**Crystals of space group P-6m2 that contain nitrogen, calculated lattice parameter a, minimum direct gap and effective electron mass**

Lattice parameter a, minimum direct gap and effective electron mass were calculated for 6 crystals of space group P-6m2 that contain nitrogen with LDA in VASP 6.6.1 and are collected below.

| crystal | a (Å) | minimum direct gap (eV) | electron mass (mₑ) |
|---|---|---|---|
| BN | 2.4915 | 4.3 | 0.825 |
| GaBN2 | 2.9061 | 1.8 | 0.531 |
| InBAsN | 3.4505 | 0.7 | 0.175 |
| YAlN2 | 3.7010 | 0.5 | 0.164 |
| AlBAsN | 3.2335 | 0.6 | 0.144 |
| B4PN3 | 2.7066 | 0.3 | 0.078 |

BN has the largest effective electron mass in the table, 0.825 mₑ. B4PN3 has the smallest, 0.078 mₑ. Where the effective electron mass is larger, the minimum direct gap is mostly larger too. YAlN2 and AlBAsN go against the trend. Effective electron mass: 0.164 mₑ and 0.144 mₑ. Minimum direct gap: 0.5 eV and 0.6 eV, so the minimum direct gap of YAlN2 is smaller.